# Calculated Poisson's ratio and elastic constant C13 for a set of crystals that contain nitrogen

Below are 11 crystals that contain nitrogen with their Poisson's ratio and elastic constant C13. The values were calculated with PBE, using VASP 6.6.1.

| crystal | Poisson's ratio | C13 (GPa) |
|---|---|---|
| YAl2InN4 (P3m1) | 0.353 | 92.4 |
| GaIn2Sb2N (P3m1) | 0.321 | 32.2 |
| Nb2SiN (P4/mmm) | 0.289 | 88.1 |
| MgSiN2 (P3m1) | 0.268 | 64.4 |
| Mn6Ga2CN (P4/mmm) | 0.261 | 107.6 |
| AlIn2N3 (P-3m1) | 0.260 | 83.5 |
| InBPN (R3m) | 0.254 | 56.0 |
| GaN (wurtzite) | 0.246 | 78.3 |
| HfVCN (P4/mmm) | 0.221 | 110.6 |
| Y2Sc2InN5 (I4/mmm) | 0.213 | 93.5 |
| Li2SnN2 (P-3m1) | 0.201 | 47.5 |

In this table the elastic constant C13 and the Poisson's ratio show no clear relation. The Poisson's ratio is highest for YAl2InN4 (0.353) and lowest for Li2SnN2 (0.201).